The table below gives mean nearest-neighbour distance, density and maximum atomic spin moment for 7 crystals of space group Pmmm, all calculated with PBEsol using Quantum ESPRESSO 7.5.

```json
[
  {"crystal": "NbV3O8", "mean nearest-neighbour distance (Å)": 1.9344, "density (g/cm³)": 5.1, "max. spin moment of an atom (μB)": 1.0},
  {"crystal": "Mn3Ga2Co3N2", "mean nearest-neighbour distance (Å)": 1.9945, "density (g/cm³)": 8.3, "max. spin moment of an atom (μB)": 1.1},
  {"crystal": "MnFeCoPt", "mean nearest-neighbour distance (Å)": 2.5611, "density (g/cm³)": 12.6, "max. spin moment of an atom (μB)": 2.7},
  {"crystal": "Mn3Al2Co3N2", "mean nearest-neighbour distance (Å)": 1.9916, "density (g/cm³)": 7.0, "max. spin moment of an atom (μB)": 0.8},
  {"crystal": "Mn3In2Co3N2", "mean nearest-neighbour distance (Å)": 2.0558, "density (g/cm³)": 9.0, "max. spin moment of an atom (μB)": 1.4},
  {"crystal": "Mn2FeNi3", "mean nearest-neighbour distance (Å)": 2.4828, "density (g/cm³)": 8.3, "max. spin moment of an atom (μB)": 3.2},
  {"crystal": "Fe3Co3Ni2", "mean nearest-neighbour distance (Å)": 2.4512, "density (g/cm³)": 8.9, "max. spin moment of an atom (μB)": 2.6}
]
```

Of all entries, Mn2FeNi3 has the largest maximum atomic spin moment, at 3.2 μB, and Mn3Al2Co3N2 has the smallest, at 0.8 μB. Crystals with a larger mean nearest-neighbour distance mostly have a larger maximum atomic spin moment as well, though not in every case. One case against the trend: for MnFeCoPt the mean nearest-neighbour distance is 2.5611 Å and the maximum atomic spin moment is 2.7 μB, for Mn2FeNi3 the mean nearest-neighbour distance is 2.4828 Å and the maximum atomic spin moment is 3.2 μB. The larger mean nearest-neighbour distance here comes with the smaller maximum atomic spin moment.